**Films with (11-20) faces: surface energy and mean nearest-neighbour distance**

Below are the surface energy and mean nearest-neighbour distance for 7 films with (11-20) faces. All values were calculated with PET-OMAD-S using UPET.

```
crystal	crystal structure	film	surface energy (J/m²)	mean nearest-neighbour distance (Å)
SrPt2Si(11-20)	P6_222	4.1 Å	1.29	2.432
BeGeAs2(11-20)	R3m	5.7 Å	0.83	2.273
GaAlN2(11-20)	P3m1	7.9 Å	2.08	1.861
CdPbSe2(11-20)	R-3m	6.2 Å	0.53	2.714
Ti2C(11-20)	R-3m	4.6 Å	2.91	2.035
Cd5Se2S3(11-20)	R3m	6.4 Å	0.41	2.496
MoP(11-20)	WC type	8.0 Å	2.56	2.401
```

A higher surface energy mostly goes with a smaller mean nearest-neighbour distance in this table. The tendency does not hold for SrPt2Si(11-20) and BeGeAs2(11-20): SrPt2Si(11-20) has the higher surface energy, 1.29 J/m² against 0.83 J/m², but a larger mean nearest-neighbour distance, 2.432 Å against 2.273 Å. Ti2C(11-20) has the highest surface energy in the table, 2.91 J/m², and Cd5Se2S3(11-20) the lowest, 0.41 J/m².